Here are 9 crystals that contain tellurium with their band gaps. The values come from PBE0 calculations run in VASP 6.6.1. Before these calculations, the structures had been relaxed with PBE. Mean atomic mass is listed for reference. It follows from the formula.

\begin{tabular}{lrrr}
\hline
crystal & structure & band gap (eV) & mean atomic mass (u) \\
\hline
Hg4TeSe3 & P-43m & 0.776 & 145.86 \\
MgHgTeSe & R3m & 1.532 & 107.87 \\
Cd5Te3Se2 & I-4m2 & 1.757 & 110.28 \\
Cd4TeSe3 & P-43m & 2.044 & 101.77 \\
CdTe & wurtzite & 2.053 & 120.00 \\
SrLi3GaTe4 & P-43m & 2.197 & 76.51 \\
ZnTe & wurtzite & 2.671 & 96.49 \\
Zn4TeSe3 & P-43m & 2.726 & 78.25 \\
SrLi3AlTe4 & P-43m & 2.922 & 71.76 \\
\hline
\end{tabular}

On the whole, band gap goes down as mean atomic mass goes up: where the mean atomic mass is higher, the band gap tends to be smaller. Compare CdTe and MgHgTeSe: CdTe has a mean atomic mass of 120.00 u and MgHgTeSe one of 107.87 u, so CdTe has the higher mean atomic mass. Its band gap is larger, though: 2.053 eV for CdTe, 1.532 eV for MgHgTeSe. The series Zn4TeSe3 2.726 eV, Cd4TeSe3 2.044 eV, Hg4TeSe3 0.776 eV swaps one element for the next one down the group, and the band gap drops every time.